# Crystals of space group C222_1 and their calculated Young's modulus and formation energy

For 19 crystals of space group C222_1, I calculated the Young's modulus and formation energy with MACE-MPA-0, using MACE. The values are collected below.

| crystal | Young's modulus (GPa) | formation energy (eV/atom) |
|---|---|---|
| GePb3C2 | 63.56 | 1.093 |
| GeSn3C2 | 94.07 | 0.621 |
| Si2Ge3Pb | 61.95 | 0.165 |
| Si3GeSnC5 | 276.63 | 0.101 |
| AlGaBSb3 | 65.91 | 0.093 |
| GaIn2Sb3 | 52.62 | -0.132 |
| Ga2InSb3 | 58.82 | -0.143 |
| GaIn2P3 | 85.94 | -0.286 |
| AlGaBP3 | 113.84 | -0.311 |
| Zn5Te2SeS2 | 58.23 | -0.626 |
| AlGaBN3 | 320.23 | -0.882 |
| NaLiAl2S4 | 32.56 | -1.224 |
| SiCO4 | 133.97 | -1.964 |
| SnSiO4 | 44.30 | -2.217 |
| SiGeO4 | 57.71 | -2.375 |
| Li2AlGaO4 | 122.53 | -2.511 |
| Na2MgSiO4 | 83.85 | -2.593 |
| AlPO4 | 55.06 | -2.837 |
| SiO2 | 63.85 | -2.981 |

The highest formation energy in the table belongs to GePb3C2 (1.093 eV/atom), and the lowest to SiO2 (-2.981 eV/atom). The Young's modulus does not follow the formation energy in any recognisable pattern here. A mean formation energy of -2.497 eV/atom is found for the 7 crystals that contain oxygen, compared with -0.128 eV/atom for the remainder.